Volume per atom and longitudinal speed of sound for a set of crystals that contain lanthanum

For 11 crystals that contain lanthanum, the volume per atom and longitudinal speed of sound given here were calculated with MACE-MPA-0, using MACE 0.3.16.

| crystal | structure | volume per atom (Å³) | longitudinal speed of sound (km/s) |
|---|---|---|---|
| LaPb2Bi | P4/mmm | 31.10 | 2.6 |
| La2Zn3Pt3 | Amm2 | 20.69 | 3.2 |
| LaZnPd2 | P6_3/mmc | 20.87 | 3.7 |
| La4BiSbO4 | P4/nmm | 23.22 | 4.0 |
| LaYAu2O4 | P-6m2 | 18.29 | 4.3 |
| La2Al4Ag3Pd3 | Amm2 | 19.67 | 4.3 |
| Li2LaGa | Heusler | 20.28 | 4.4 |
| LaRu2SbO6 | R3 | 12.62 | 5.0 |
| LaRu3As2 | P6/mmm | 17.77 | 5.2 |
| LaCr2BO6 | R32 | 11.10 | 6.4 |
| LaB6 | Pm-3m | 10.40 | 8.6 |

LaPb2Bi shows the largest volume per atom in the table (31.10 Å³), while the smallest belongs to LaB6 (10.40 Å³). In general, the volume per atom tends to be smaller where the longitudinal speed of sound is higher, though not in every case. Not every pair follows the pattern. For La4BiSbO4 and La2Zn3Pt3, the longitudinal speeds of sound are 4.0 km/s and 3.2 km/s, so La4BiSbO4 has the higher longitudinal speed of sound, yet the volumes per atom are 23.22 Å³ and 20.69 Å³, and the volume per atom of La4BiSbO4 is the larger one.